# Net spin moment per atom, surface energy and density of states near the Fermi level across films with (110) faces

For 8 films with (110) faces we calculated the net spin moment per atom, surface energy and density of states near the Fermi level with PBEsol in GPAW 26.7.0, and the results are gathered in the table below.

| crystal | crystal structure | film | net moment per atom (μB) | surface energy (J/m²) | DOS within 0.2 eV of the Fermi level (states/eV per atom) |
|---|---|---|---|---|---|
| Fe3Ni2(110) | C2/m | 7.5 Å | 1.887 | 2.79 | 1.112 |
| TaMn2Al(110) | Heusler | 6.3 Å | 0.836 | 2.74 | 0.941 |
| MnFe3NiPt(110) | P4mm | 3.6 Å | 2.283 | 2.71 | 1.159 |
| Fe2NiRu(110) | P4/mmm | 4.2 Å | 1.430 | 2.36 | 1.412 |
| MnFe2NiPt2(110) | P4/mmm | 7.6 Å | 1.850 | 2.29 | 0.947 |
| Mn2CoPd(110) | P4/mmm | 6.2 Å | 2.164 | 2.18 | 1.002 |
| Fe3Pd(110) | Fm-3m | 8.3 Å | 2.206 | 2.16 | 0.963 |
| AlCo2Pt(110) | Pmmm | 8.5 Å | 0.731 | 1.80 | 1.295 |

The net spin moment per atom ranges from 0.731 μB for AlCo2Pt(110) up to 2.283 μB for MnFe3NiPt(110). The surface energy does not follow the net spin moment per atom in any recognisable pattern across this set. The 5 crystals that contain iron have a mean net spin moment per atom of 1.931 μB, while the others average 1.244 μB.